Density of states near the Fermi level and Fermi velocity for crystals that contain carbon

The values in the table are not measured but calculated: density of states near the Fermi level and Fermi velocity for 9 crystals that contain carbon, obtained with RPBE in SIESTA 5.4.2. The mean atomic mass is taken from the formula, not computed in the calculations.

<table>
<tr><th>crystal</th><th>structure</th><th>DOS within 0.2 eV of the Fermi level (states/eV per atom)</th><th>mean Fermi velocity (×10⁵ m/s)</th><th>mean atomic mass (u)</th></tr>
<tr><td>NbC</td><td>rock salt</td><td>0.377</td><td>7.9</td><td>52.46</td></tr>
<tr><td>Ti2SiC</td><td>R-3m</td><td>0.509</td><td>3.9</td><td>33.96</td></tr>
<tr><td>HfVCN</td><td>P4/mmm</td><td>0.775</td><td>3.0</td><td>63.86</td></tr>
<tr><td>ZrHfCN</td><td>P3m1</td><td>0.320</td><td>5.1</td><td>73.93</td></tr>
<tr><td>TaNbC</td><td>R3m</td><td>0.677</td><td>3.5</td><td>95.29</td></tr>
<tr><td>TaC</td><td>P6_3/mmc</td><td>0.432</td><td>6.4</td><td>96.48</td></tr>
<tr><td>ZrHfAsC</td><td>P3m1</td><td>0.680</td><td>3.0</td><td>89.16</td></tr>
<tr><td>HfNbCN</td><td>R3m</td><td>0.346</td><td>6.4</td><td>74.35</td></tr>
<tr><td>Zr2CN</td><td>R-3m</td><td>0.262</td><td>8.0</td><td>52.12</td></tr>
</table>

Here the density of states near the Fermi level and the Fermi velocity tend to move in opposite directions. Not every pair follows this. Although NbC has a higher density of states near the Fermi level than ZrHfCN (0.377 states/eV per atom against 0.320 states/eV per atom), its Fermi velocity is higher (7.9 ×10⁵ m/s against 5.1 ×10⁵ m/s).